Listed below are 15 crystals that contain antimony with their longitudinal speed of sound and maximum zone-centre phonon frequency without LO shift. All values were calculated with r2SCAN in the unnamed code.

```
crystal,structure,longitudinal speed of sound (km/s),"max. phonon at Γ, no LO shift (cm⁻¹)"
Al3Ga3SbAs5,P3m1,5.298,380.10
Ga4SbAs2P,P3m1,4.944,359.62
Ga4SbAsP2,Pm,5.264,354.70
Al5Sb4As,I-4,5.047,327.89
GaAlSb2,P3m1,4.509,319.84
AlSb,zinc blende,4.861,314.07
GaIn3SbP3,R3m,4.687,312.71
GaIn3Sb2P2,Cmm2,4.290,297.51
Ga2SbAs,P-4m2,4.592,244.92
Ir2Sb,antifluorite,4.506,226.69
GaIn2Sb2As,Imm2,3.922,222.59
InSb,wurtzite,3.561,175.20
YSb,rock salt,4.487,158.54
Y4Bi3Sb,Pm-3m,3.857,151.29
LaSb,rock salt,4.022,116.83
```

The longitudinal speed of sound ranges from 3.561 km/s for InSb to 5.298 km/s for Al3Ga3SbAs5. Where the maximum zone-centre phonon frequency without LO shift is higher, the longitudinal speed of sound is mostly higher too. This does not hold for InSb and LaSb. The maximum zone-centre phonon frequency without LO shift of InSb is higher (175.20 cm⁻¹ against 116.83 cm⁻¹), but its longitudinal speed of sound is lower, at 3.561 km/s against 4.022 km/s. A further exception is found for GaAlSb2 and GaIn3SbP3: GaAlSb2 has the higher maximum zone-centre phonon frequency without LO shift (319.84 cm⁻¹ against 312.71 cm⁻¹), yet its longitudinal speed of sound is lower than that of GaIn3SbP3 (4.509 km/s against 4.687 km/s). The mean longitudinal speed of sound is 4.115 km/s among the 4 crystals that contain indium and 4.672 km/s among the others.

It cannot be concluded from these calculations that all of the crystals can be made. Some of them have so far existed only on paper.